Computed band gap and effective electron mass of crystals that contain tellurium

The table lists the band gap and effective electron mass of 8 crystals that contain tellurium, all calculated with rev-vdW-DF2 in VASP 6.6.1.

\begin{tabular}{lrr}
\hline
crystal & band gap (eV) & electron mass (mₑ) \\
\hline
GaTe (C2/m) & 0.67 & 0.13 \\
Sc4GeTe7 (P-3m1) & 0.39 & 0.61 \\
Ge4TeSeS2 (Pc) & 0.52 & 0.31 \\
WMoTe4 (P-3m1) & 0.72 & 0.49 \\
Ge7SnTe2Se5S (Pm) & 0.51 & 0.23 \\
Sc4Te5Se (Cm) & 0.38 & 0.50 \\
Ge8Te4Se3S (Pm) & 0.32 & 0.23 \\
Bi2Sb2Te3SeS2 (Cm) & 0.51 & 0.23 \\
\hline
\end{tabular}

The largest band gap belongs to WMoTe4 (0.72 eV) and the smallest to Ge8Te4Se3S (0.32 eV). Between effective electron mass and band gap the table reveals no consistent trend.